For 10 crystals that contain lanthanum, the table gives the elastic constant C11, elastic constant C33 and maximum zone-centre phonon frequency without LO shift as we calculate them with PET-OMAD-S, using UPET.

| crystal | structure | C11 (GPa) | C33 (GPa) | max. phonon at Γ, no LO shift (cm⁻¹) |
|---|---|---|---|---|
| La8Se | P-62m | 28.34 | 40.91 | 148.3 |
| LaNi2B2C | I4/mmm | 255.96 | 251.81 | 1230.8 |
| LiLaAg2 | P4/mmm | 78.36 | 60.14 | 218.9 |
| LaZnGaPt | R3m | 133.14 | 98.60 | 197.1 |
| LaScPb | I4/mmm | 100.51 | 91.54 | 191.9 |
| La3Si2N3O4 | I-4m2 | 251.00 | 116.10 | 916.6 |
| RbLaO2 | R-3m | 180.14 | 294.37 | 393.4 |
| CsLaAsCl | R3m | 54.03 | 36.00 | 169.4 |
| LaAgPb5 | P4/mmm | 50.42 | 57.39 | 107.7 |
| KLaTe2 | R-3m | 40.44 | 36.32 | 129.8 |

Crystals with a higher elastic constant C11 mostly have a higher maximum zone-centre phonon frequency without LO shift as well. The tendency does not hold for LaAgPb5 and La8Se. Although LaAgPb5 has the higher elastic constant C11 of the two, 50.42 GPa against 28.34 GPa, its maximum zone-centre phonon frequency without LO shift of 107.7 cm⁻¹ is lower than the 148.3 cm⁻¹ of La8Se. The maximum zone-centre phonon frequency without LO shift is highest for LaNi2B2C, at 1230.8 cm⁻¹, and lowest for LaAgPb5, at 107.7 cm⁻¹.